Mean nearest-neighbour distance, work function, density of states near the Fermi level and surface energy calculated for films with (110) faces

For this part of the report, 13 films with (110) faces were calculated with r2SCAN in the unnamed code, and their mean nearest-neighbour distance, work function, density of states near the Fermi level and surface energy are given in the table.

| crystal | crystal structure | film | mean nearest-neighbour distance (Å) | work function (eV) | DOS within 0.2 eV of the Fermi level (states/eV per atom) | surface energy (J/m²) |
|---|---|---|---|---|---|---|
| PdPt2(110) | I4/mmm | 5.9 Å | 2.7248 | 5.5 | 1.838 | 2.0 |
| Ti2TaBi(110) | P4/mmm | 4.9 Å | 2.7040 | 4.2 | 1.368 | 1.3 |
| Mo(110) | bcc | 6.6 Å | 2.6612 | 4.7 | 0.924 | 3.1 |
| TiAl(110) | P4/mmm | 16.0 Å | 2.7935 | 4.1 | 0.899 | 1.8 |
| Mn2Al(110) | I4/mmm | 9.7 Å | 2.3373 | 4.9 | 0.821 | 2.5 |
| TaNbRu2(110) | P4/mmm | 6.5 Å | 2.6515 | 4.6 | 0.731 | 2.6 |
| Al4GaCo5(110) | P4/mmm | 8.0 Å | 2.4089 | 4.9 | 0.605 | 2.3 |
| CoSi2(110) | fluorite | 7.5 Å | 2.2846 | 5.0 | 0.585 | 1.9 |
| Al4Ni5Cu(110) | P4/mmm | 6.1 Å | 2.4036 | 4.8 | 0.571 | 1.8 |
| NbN(110) | zinc blende | 10.1 Å | 2.0127 | 4.2 | 0.536 | 1.0 |
| PdAsSe(110) | P2_13 | 12.9 Å | 2.4287 | 5.2 | 0.386 | 0.8 |
| TaC(110) | rock salt | 11.0 Å | 2.1729 | 4.0 | 0.342 | 3.5 |
| MoB4(110) | Immm | 15.2 Å | 1.8388 | 5.1 | 0.180 | 2.1 |

I found that a higher density of states near the Fermi level usually went together with a larger mean nearest-neighbour distance. An exception to this was Mn2Al(110): its density of states near the Fermi level (0.821 states/eV per atom) was higher than that of PdAsSe(110) (0.386 states/eV per atom), but its mean nearest-neighbour distance (2.3373 Å) was smaller than that of PdAsSe(110) (2.4287 Å). The mean nearest-neighbour distance ranged from 1.8388 Å for MoB4(110) to 2.7935 Å for TiAl(110).